Mean nearest-neighbour distance and ionisation energy of selected single layers

Using rSCAN within GPAW 26.7.0, we calculated the mean nearest-neighbour distance and ionisation energy of 6 single layers. The results are collected in the table.

| crystal | mean nearest-neighbour distance (Å) | ionisation energy (eV) |
|---|---|---|
| CaI2 | 3.15 | 7.11 |
| HfPtS4 | 2.44 | 6.51 |
| BN | 1.44 | 6.10 |
| VSe2 | 2.50 | 5.96 |
| AlBP2 | 1.96 | 5.49 |
| WSe2 | 2.53 | 5.38 |

A comparison of the ionisation energy with the mean nearest-neighbour distance yields no discernible pattern across this set. The ionisation energy ranges from 5.38 eV for WSe2 to 7.11 eV for CaI2.